The maximum atomic spin moment and change in volume per atom shown in the table for 14 point defects in crystals that contain cobalt are not measured but computed, using PBEsol as implemented in VASP.

| crystal | crystal structure | defect | max. spin moment of an atom (μB) | change in volume (%) |
|---|---|---|---|---|
| FeCo7 | P4/mmm | 7.14% Au | 2.5 | 4.1 |
| Co | fcc | Ni-doped, cell of 27 atoms | 1.6 | 0.0 |
| Cr2CoO4 | spinel | Li-doped, cell of 28 atoms | 2.8 | -0.9 |
| Fe3Co4Ni5 | Pm | 10% Au | 2.7 | 2.9 |
| Li6CoCl8 | Fm-3m | Ni-doped, cell of 30 atoms | 2.3 | -1.0 |
| Al3CoNiCu | Amm2 | Fe-doped, cell of 24 atoms | 0.3 | -0.2 |
| Fe6CoPt | P4/mmm | 4.17% Mn | 2.8 | 0.2 |
| Fe4Co2NiPd | P4mm | 25% Ru | 2.7 | -0.8 |
| KIn9Co2 | P6/mmm | Fe-doped, cell of 24 atoms | 0.8 | 0.4 |
| FeCo3Pd2 | P3m1 | 16.7% Cu | 2.9 | -0.1 |
| Al2Co | CdI2 type | 12.5% Ga | 0.5 | 0.0 |
| AlCo | P-3m1 | 16.7% Sn | 1.8 | 7.7 |
| FeCoB2 | Amm2 | Cr-doped, cell of 24 atoms | 0.9 | 0.7 |
| YCo4B | P6/mmm | Ca-doped, cell of 36 atoms | 1.6 | 0.3 |

In this table, the change in volume per atom and the maximum atomic spin moment show no clear relation to each other. Of all the crystals in the table, AlCo with 16.7% Sn has the largest change in volume per atom, at 7.7 %, whereas Ni-doped Li6CoCl8 has the smallest change in volume per atom, at -1.0 %.